### Calculated formation energy and lattice parameter a of crystals with the zinc-blende structure

This entry collects formation energy and lattice parameter a for 9 crystals with the zinc-blende structure. The values come from MS2 calculations carried out in GPAW.

| crystal | formation energy (eV/atom) | a (Å) |
|---|---|---|
| GaP | -0.4105 | 5.4931 |
| LiO | -0.5987 | 4.4245 |
| InAs | -0.2375 | 6.0853 |
| InP | -0.2458 | 5.8961 |
| PdTe | -0.1224 | 5.9350 |
| GaAs | -0.3423 | 5.6869 |
| BAs | -0.1223 | 4.7756 |
| InN | 0.0655 | 4.9917 |
| AlAs | -0.5971 | 5.6853 |

Knowing the formation energy of a crystal in this set gives little indication of its lattice parameter a. The lattice parameter a increases steadily through InN 4.9917 Å, InP 5.8961 Å, InAs 6.0853 Å, where a single element is exchanged for the next one down the group.